Here are 8 copper interstitials with their defect formation energy and maximum shift of a host atom. None of these numbers were measured. They come from MACE-MPA-0+D3(BJ) calculations run in MACE 0.3.16.

\begin{tabular}{lrrrr}
\hline
crystal & crystal structure & defect & defect formation energy (eV) & max. shift of a host atom (Å) \\
\hline
ZnO & wurtzite & Cu interstitial, cell of 37 atoms & 3.4 & 1.106 \\
CdO & wurtzite & Cu interstitial, cell of 37 atoms & 1.1 & 1.095 \\
SiGe5N8 & Pm & Cu interstitial, cell of 29 atoms & 1.9 & 0.371 \\
TaNbO5 & Immm & Cu interstitial, cell of 29 atoms & 1.9 & 0.657 \\
Mg3ZnO4 & Pmm2 & Cu interstitial, +0.75\% biaxial strain in the (010) plane, cell of 33 atoms & 3.9 & 0.298 \\
Al2SbP & P-4m2 & Cu interstitial, cell of 33 atoms & 1.2 & 0.122 \\
Lu2TaNbO8 & P2 & Cu interstitial, cell of 25 atoms & 3.9 & 0.144 \\
Ga8Se5S3 & P3m1 & Cu interstitial, cell of 49 atoms & 1.0 & 0.205 \\
\hline
\end{tabular}

There is no obvious pattern between the defect formation energy and the maximum shift of a host atom in these data. Group the crystals by whether they contain oxygen. The 5 that do have a mean maximum shift of a host atom of 0.660 Å. The others have 0.233 Å. At the top for maximum shift of a host atom stands the Cu interstitial in ZnO, with 1.106 Å. At the bottom stands the Cu interstitial in Al2SbP, with 0.122 Å.

Two points about the defects. They are neutral, and their energies are for atoms exchanged with the pure elements.